Below are the outward shift of the neighbours and maximum shift of a host atom of 7 rhodium vacancies in crystals that contain rhodium, each calculated with PBEsol using Quantum ESPRESSO 7.5.

| crystal | crystal structure | defect | mean outward shift of neighbours (Å) | max. shift of a host atom (Å) |
|---|---|---|---|---|
| PtRhO4 | Cmmm | Rh vacancy, cell of 23 atoms | 0.022 | 0.066 |
| YRh2 | cubic Laves | Rh vacancy, cell of 23 atoms | -0.005 | 0.026 |
| LiHf2InRh4 | R-3m | Rh vacancy (next to 4 Hf, 1 In, 3 Li and 6 Rh), cell of 31 atoms | -0.013 | 0.125 |
| LaRh3B2 | P6/mmm | Rh vacancy, cell of 35 atoms | 0.021 | 0.083 |
| LiAl2Rh | I4/mmm | Rh vacancy, +2% biaxial strain in the (001) plane, cell of 31 atoms | 0.046 | 0.061 |
| Al2CuRh | Pmm2 | Rh vacancy (site 3 of 3), cell of 23 atoms | -0.101 | 0.116 |
| BaRh2 | cubic Laves | Rh vacancy, cell of 23 atoms | 0.126 | 0.175 |

The Rh vacancy in BaRh2 has the largest maximum shift of a host atom here (0.175 Å), while the Rh vacancy in YRh2 has the smallest (0.026 Å). There is no evident trend connecting the maximum shift of a host atom with the outward shift of the neighbours in these data.